Computed mean nearest-neighbour distance and minimum direct gap for a set of crystals that contain hafnium

The table lists the mean nearest-neighbour distance and minimum direct gap of 11 crystals that contain hafnium, calculated with PBE in VASP 6.6.1. The mean atomic mass is not a calculated result but follows directly from the formula.

| crystal | structure | mean nearest-neighbour distance (Å) | minimum direct gap (eV) | mean atomic mass (u) |
|---|---|---|---|---|
| La2HfS2N2 | P-6m2 | 2.4975 | 0.21 | 78.35 |
| HfMoO5 | I4mm | 1.8674 | 0.98 | 50.63 |
| ZrHfGe2O8 | I-4 | 1.8530 | 4.03 | 45.25 |
| HfTi3O8 | P3m1 | 1.8263 | 3.41 | 37.51 |
| ZrHfTiO6 | P3m1 | 2.1259 | 1.97 | 45.95 |
| Li2HfMoO6 | C2 | 1.9685 | 2.70 | 38.43 |
| HfGeO4 | I4_1md | 1.9348 | 1.78 | 52.52 |
| ZrHfO4 | P2_1/c | 2.0969 | 3.67 | 55.62 |
| HfSnS4 | P2_1/c | 2.5289 | 0.27 | 70.91 |
| ZrHf2SiO8 | Amm2 | 1.9158 | 3.69 | 50.36 |
| Hf5SnN8 | F-43m | 2.1258 | 0.91 | 80.23 |

Of the crystals listed, ZrHfGe2O8 has the largest minimum direct gap (4.03 eV) and La2HfS2N2 the smallest (0.21 eV). The mean atomic mass and the minimum direct gap tend to move in opposite directions across the table. The tendency does not hold for ZrHfO4 and ZrHfTiO6. Although ZrHfO4 has a larger minimum direct gap (3.67 eV, against 1.97 eV for ZrHfTiO6), its mean atomic mass of 55.62 u is higher than the 45.95 u of ZrHfTiO6. Among the 8 crystals that contain oxygen, the minimum direct gap averages 2.78 eV. Among the remaining crystals it averages 0.46 eV.